## Table of ionisation energy and band gap for films that contain silver

Here are 7 films that contain silver with their ionisation energy and band gap. The values come from r2SCAN calculations run in GPAW. These runs start from structures that PBEsol had already relaxed.

```
crystal,crystal structure,film,ionisation energy (eV),band gap (eV)
K2AgF3(110),–,"11 Å, Ag at the surface",6.5,2.475
LiAgCl2(110),–,"7 Å, Ag at the surface",6.2,2.464
AgGaS2(110),I-42d,10.0 Å,6.2,2.096
AgCl(001),rock salt,13.6 Å,5.5,1.484
Cu4Ag2S3(001),–,"8 Å, Ag at the surface",3.9,0.850
CaAgSb(010),Pnma,6.8 Å,4.3,0.673
Li8Ag2O5(111),–,"13 Å, Ag at the surface",4.6,0.272
```

On the whole, ionisation energy goes up with band gap: where the band gap is larger, the ionisation energy tends to be higher too. This does not hold for Cu4Ag2S3(001) and Li8Ag2O5(111), though: the band gap of Cu4Ag2S3(001) is larger (0.850 eV compared with 0.272 eV), yet its ionisation energy is lower than that of Li8Ag2O5(111) (3.9 eV compared with 4.6 eV). Of all the crystals here, Li8Ag2O5(111) has the smallest band gap, 0.272 eV, and K2AgF3(110) the largest, 2.475 eV.